Point defects in crystals that contain nickel: calculated distance to the site's neighbours and density of states near the Fermi level

Calculated distance to the site's neighbours and density of states near the Fermi level of 10 point defects in crystals that contain nickel are collected in the table. All values were obtained with PBEsol in Quantum ESPRESSO 7.5.

| crystal | crystal structure | defect | mean distance to neighbours (Å) | DOS within 0.4 eV of the Fermi level (states/eV per atom) |
|---|---|---|---|---|
| NiMo | P4/mmm | 12.5% W, +1.6% biaxial strain in the (001) plane | 2.633 | 1.0 |
| Ni2Cu3 | R-3m | 25% Pt | 2.614 | 0.8 |
| NiSb | NiAs type | 25% Fe | 2.559 | 0.7 |
| Al4CoNi3 | R-3m | Ru-doped, cell of 32 atoms | 2.515 | 0.5 |
| Ni2CuO4 | spinel | 25% Pd | 2.022 | 0.5 |
| AlNi | CsCl type | 12.5% Ga | 2.484 | 0.5 |
| CaNiGeH | P4/nmm | 25% Ga | 2.351 | 0.4 |
| Ni3IrSi2Ge2 | Pm | 25% As | 2.464 | 0.3 |
| NiSi2 | fluorite | 12.5% Cu | 2.387 | 0.3 |
| Co3NiSi8 | Pm-3m | Cu-doped, cell of 24 atoms | 2.378 | 0.2 |

Of the crystals in the table, NiMo with 12.5% W has the highest density of states near the Fermi level (1.0 states/eV per atom) and Cu-doped Co3NiSi8 the lowest density of states near the Fermi level (0.2 states/eV per atom). The distance to the site's neighbours mostly increases together with the density of states near the Fermi level.

Ni2CuO4 with 25% Pd departs from this trend. Its density of states near the Fermi level is higher than that of Ni3IrSi2Ge2 with 25% As (0.5 states/eV per atom against 0.3 states/eV per atom), yet its distance to the site's neighbours is smaller (2.022 Å against 2.464 Å). Separating the 3 crystals that contain silicon from the rest gives a mean density of states near the Fermi level of 0.3 states/eV per atom for this group and 0.6 states/eV per atom for the remainder.